### Distance to the site's neighbours and change in volume per atom of point defects in crystals that contain mercury

I calculated the distance to the site's neighbours and change in volume per atom of 8 point defects in crystals that contain mercury with LDA, using VASP 6.6.1, and collected the results in the table below.

| crystal | crystal structure | defect | mean distance to neighbours (Å) | change in volume (%) |
|---|---|---|---|---|
| ZnHgTeSe | R3m | 25% Au | 2.617 | -2.642 |
| ZnHg2Te3 | Imm2 | Cd-doped, cell of 30 atoms | 2.775 | 1.340 |
| Zn3CdHg2Te6 | P3m1 | Ga-doped, cell of 36 atoms | 2.732 | 1.014 |
| Cd3HgTe2Se2 | Pmm2 | 12.5% As, −1% biaxial strain in the (001) plane | 2.553 | -0.994 |
| HgCdTe2 | P3m1 | In-doped, cell of 36 atoms | 2.824 | 0.745 |
| ZnHgS2 | P3m1 | 4.17% Sb | 2.567 | 1.282 |
| CdHg2Te3 | C222 | Zn-doped, cell of 24 atoms | 2.632 | -1.779 |
| LiHg3 | P6_3/mmc | Ni-doped, cell of 24 atoms | 2.962 | -1.888 |

In this table I see no clear relation between the change in volume per atom and the distance to the site's neighbours. The change in volume per atom ranges from -2.642 % for ZnHgTeSe with 25% Au up to 1.340 % for Cd-doped ZnHg2Te3.